We calculate the minimum direct gap, electron affinity, mean nearest-neighbour distance and ionisation energy of 12 films that contain titanium with PBEsol, using VASP 6.6.1, and collect the results in the table below.

| crystal | crystal structure | film | minimum direct gap (eV) | electron affinity (eV) | mean nearest-neighbour distance (Å) | ionisation energy (eV) |
|---|---|---|---|---|---|---|
| TiSnS4(110) | Imma | 10.0 Å | 0.841 | 5.367 | 2.3743 | 6.20 |
| HfTiO4(110) | I4_1md | 7.1 Å | 2.587 | 5.083 | 1.9045 | 7.61 |
| Hf3TiO8(010) | Immm | 10.1 Å | 2.273 | 5.048 | 1.9549 | 7.25 |
| HfTiTeO3(001) | – | 7 Å, Te at the surface | 0.794 | 4.662 | 2.0755 | 5.16 |
| TiO2(110) | I4_1/amd | 5.3 Å | 2.847 | 4.423 | 1.8126 | 7.27 |
| BaTiAg2Se4(001) | I222 | 8.4 Å | 1.212 | 4.360 | 2.5490 | 5.46 |
| Hf3Ti2O10(100) | – | 9 Å, Ti at the surface | 1.542 | 4.347 | 1.9715 | 5.89 |
| ZrTiO4(100) | Pmma | 7.8 Å | 2.903 | 4.301 | 1.9223 | 6.72 |
| BaSrTiSnO6(100) | I-4 | 8.5 Å | 2.407 | 3.757 | 2.0503 | 6.05 |
| MgTi2GeO6(0001) | – | 9 Å, Ge at the surface | 2.647 | 3.741 | 1.9015 | 6.17 |
| Ti2N2O(010) | Cmc2_1 | 12.0 Å | 2.045 | 2.637 | 1.8198 | 4.64 |
| Sr2TiO4(001) | I4/mmm | 6.3 Å | 2.012 | 2.156 | 2.1482 | 4.06 |

The minimum direct gap and the mean nearest-neighbour distance mostly move in opposite directions: where the minimum direct gap is larger, the mean nearest-neighbour distance is usually smaller. The tendency breaks for ZrTiO4(100) and Ti2N2O(010). With 2.903 eV against 2.045 eV, the minimum direct gap of ZrTiO4(100) is larger, yet its mean nearest-neighbour distance (1.9223 Å) is larger than that of Ti2N2O(010) (1.8198 Å). Of all entries, BaTiAg2Se4(001) shows the largest mean nearest-neighbour distance (2.5490 Å) and TiO2(110) the smallest (1.8126 Å).